For 8 point defects in crystals that contain oxygen we ran r2SCAN calculations in the unnamed code. The table shows the resulting gap between filled and empty levels and maximum atomic spin moment. Before running these calculations, we relaxed all structures with PBE.

```
crystal   crystal structure                                                                   defect  gap between filled and empty levels (eV)  max. spin moment of an atom (μB)
RbNaH2O2                 Pm  F interstitial, +1% biaxial strain in the (001) plane, cell of 37 atoms                                      0.00                             0.064
TiSiO4                   P2                                               Al-doped, cell of 36 atoms                                      0.00                             0.127
MgZn2O3                P3m1                                               Au-doped, cell of 36 atoms                                      0.00                             0.340
BaBe3O4               P-62c                               Be vacancy (3-fold site), cell of 63 atoms                                      0.73                             0.426
MgZn3O4               Pm-3m                                         F interstitial, cell of 33 atoms                                      1.32                             0.478
HfO2                 P2_1/c                                               La-doped, cell of 24 atoms                                      0.06                             0.501
ZrTi3O8                  Cm                                             Zr vacancy, cell of 47 atoms                                      0.76                             0.561
GaIn3O6                  R3                                                N-doped, cell of 40 atoms                                      1.26                             0.644
```

Crystals with a larger gap between filled and empty levels tend to have a larger maximum atomic spin moment as well, though not in every case. Not every pair follows this. For the F interstitial in MgZn3O4 the gap between filled and empty levels is 1.32 eV and the maximum atomic spin moment is 0.478 μB. For the Zr vacancy in ZrTi3O8 they are 0.76 eV and 0.561 μB. So the larger gap between filled and empty levels here comes with the smaller maximum atomic spin moment.